This table gathers calculated formation energy, density of states near the Fermi level and mean nearest-neighbour distance for 13 crystals of space group P-6m2. The calculations were done in VASP with LDA. Unlike the other columns, the mean atomic mass is not calculated here but taken from the formula.

```
crystal    formation energy (eV/atom)  DOS within 0.2 eV of the Fermi level (states/eV per atom)  mean atomic mass (u)  mean nearest-neighbour distance (Å)
Pt3Ru3W2                        −0.20                                                      0.637                157.02                               2.6921
IrRu5                           −0.02                                                      0.787                116.26                               2.6144
ReWTe2S2                        −0.37                                                      0.394                114.89                               2.5527
Hf4AlGeC2                       −0.84                                                      0.356                104.70                               2.4002
Cd3BiAs2P                        0.17                                                      0.207                103.86                               2.5932
ZrHfN2                          −2.16                                                      0.252                 74.43                               2.2432
In2CO                           −0.20                                                      0.125                 64.41                               2.2145
HfVN2                           −1.67                                                      0.420                 64.36                               2.1072
Al6CuIr                         −0.31                                                      0.328                 52.21                               2.4698
CrMoN2                          −0.65                                                      0.717                 43.99                               2.0584
ZnGeN2                           0.46                                                      0.320                 41.51                               1.8602
Al6NiCu                         −0.12                                                      0.496                 35.52                               2.4454
CaGeH4                          −0.10                                                      0.096                 19.46                               2.1643
```

Sorting by mean nearest-neighbour distance leaves the formation energy without a clear pattern. A calculation of this type does not establish that a crystal can be made, and some of the crystals considered here exist only on paper.